Each row holds one of 9 point defects in crystals that contain germanium, together with its outward shift of the neighbours and maximum shift of a host atom. The values come from Tersoff calculations run in LAMMPS.

| crystal | crystal structure | defect | mean outward shift of neighbours (Å) | max. shift of a host atom (Å) |
|---|---|---|---|---|
| Si5Ge3 | Pmm2 | Si-on-Ge antisite (site 2 of 3), cell of 32 atoms | -0.033 | 0.033 |
| SiGe2 | Pmn2_1 | Ge vacancy (next to 4 Si), cell of 23 atoms | -0.671 | 2.598 |
| Ge | P4_32_12 | Ge vacancy (site 2 of 2), cell of 23 atoms | 0.374 | 1.129 |
| Si7Ge | P-43m | Si-on-Ge antisite, cell of 32 atoms | -0.035 | 0.035 |
| SiGe5 | Cm | Si-on-Ge antisite (site 3 of 5), +1.5% biaxial strain in the (11-20) plane, cell of 24 atoms | -0.030 | 0.035 |
| Si2Ge | Cm | Ge vacancy (site 1 of 4), cell of 35 atoms | 0.173 | 0.223 |
| Si3Ge | Amm2 | Si vacancy (next to 1 Ge and 3 Si), +0.75% biaxial strain in the (11-20) plane, cell of 31 atoms | 0.619 | 0.780 |
| SiGe7 | P3m1 | Ge-on-Si antisite, cell of 72 atoms | 0.033 | 0.033 |
| SiGe15 | P3m1 | Si-on-Ge antisite (site 4 of 15), cell of 48 atoms | -0.034 | 0.036 |

No clear connection between maximum shift of a host atom and outward shift of the neighbours can be seen in these data.